**Table of films that contain boron with work function, density of states near the Fermi level, maximum atomic spin moment and surface energy**

Below are 14 films that contain boron. Their work function, density of states near the Fermi level, maximum atomic spin moment and surface energy were calculated with PBEsol. The program was Quantum ESPRESSO.

| crystal | crystal structure | film | work function (eV) | DOS within 0.2 eV of the Fermi level (states/eV per atom) | max. spin moment of an atom (μB) | surface energy (J/m²) |
|---|---|---|---|---|---|---|
| FeNiB(010) | Ima2 | 10.0 Å | 4.033 | 0.759 | 2.484 | 3.21 |
| Mn2AlB2(100) | Cmmm | 5.7 Å | 4.310 | 0.545 | 2.023 | 3.51 |
| Cr2AlB2(100) | Cmmm | 8.7 Å | 4.329 | 0.506 | 1.665 | 3.65 |
| Fe2B(101) | I4/mcm | 8.0 Å | 4.411 | 0.792 | 2.372 | 3.13 |
| FeCoB(110) | Fmmm | 7.1 Å | 4.538 | 0.738 | 2.568 | 2.98 |
| MnCoNi2B2(110) | Fmm2 | 7.2 Å | 4.601 | 0.740 | 3.029 | 2.77 |
| FeCo2NiB2(110) | Fmm2 | 7.2 Å | 4.708 | 0.896 | 2.500 | 2.83 |
| CoNiB(110) | Fmmm | 3.6 Å | 4.730 | 1.098 | 1.232 | 2.85 |
| Co3B(001) | Pnma | 8.7 Å | 5.048 | 1.065 | 1.610 | 3.05 |
| MnCoB2(100) | Pmn2_1 | 9.0 Å | 5.095 | 0.505 | 2.521 | 3.38 |
| FeB(001) | Cmcm | 7.4 Å | 5.127 | 0.790 | 1.629 | 3.45 |
| FeCoB2(100) | Pmn2_1 | 4.5 Å | 5.219 | 0.636 | 1.729 | 3.44 |
| FeNiB2(110) | Amm2 | 6.2 Å | 5.366 | 0.536 | 0.876 | 2.32 |
| CrB2(11-20) | P6/mmm | 5.9 Å | 5.624 | 0.409 | 0.570 | 2.75 |

CoNiB(110) has the highest density of states near the Fermi level, with 1.098 states/eV per atom. CrB2(11-20) has the lowest, with 0.409 states/eV per atom. The density of states near the Fermi level does not tell us much about the work function here. Mn2AlB2(100) (0.545 states/eV per atom) and FeNiB2(110) (0.536 states/eV per atom) are close in density of states near the Fermi level. In work function they are far apart, at 4.310 eV and 5.366 eV.